## Calculated formation energy, density and mean nearest-neighbour distance for crystals of space group P3m1

The formation energy, density and mean nearest-neighbour distance of 10 crystals of space group P3m1 follow. They were calculated with VASP 6.6.1, using rev-vdW-DF2. The mean atomic mass is taken directly from the formula.

```
crystal      mean atomic mass (u)  formation energy (eV/atom)  density (g/cm³)  mean nearest-neighbour distance (Å)
Hg2SnTeSe2                  134.2                     -0.1859             8.50                                 2.94
Sn2Te3Se                    116.5                     -0.0846             6.33                                 2.98
W2Sn2Te3Se5                 115.2                     -0.1205             7.66                                 2.73
Bi3Sb3Se4S2                 114.4                     -0.2530             6.77                                 2.87
Sn4Te3Se5                   104.4                     -0.1152             6.30                                 2.92
Cd2PI                        95.7                     -0.2963             4.98                                 2.62
MoSnSe3S                     80.6                     -0.3284             6.04                                 2.64
TiPbSe2S2                    79.5                     -0.6167             5.68                                 2.61
Ga2InSbN2                    67.3                     -0.0457             6.10                                 2.13
ScGa2B3P6                    33.6                     -0.0446             3.41                                 2.18
```

- The density and the mean atomic mass tend to rise together. A higher density usually comes with a higher mean atomic mass.
- An exception: Ga2InSbN2 has a higher density than Cd2PI (6.10 g/cm³ against 4.98 g/cm³). Its mean atomic mass is lower all the same (67.3 u against 95.7 u).
- Cd2PI is less dense than Ga2InSbN2 because its atoms take up more room. The volumes per atom are 31.905 Å³ and 18.326 Å³. This more than offsets the heavier atoms of Cd2PI.
- Of all entries, Hg2SnTeSe2 has the highest density: 8.50 g/cm³. At the other end is ScGa2B3P6, with 3.41 g/cm³.
- Split the table. The 7 crystals that contain selenium average 6.75 g/cm³ in density. The others average 4.83 g/cm³.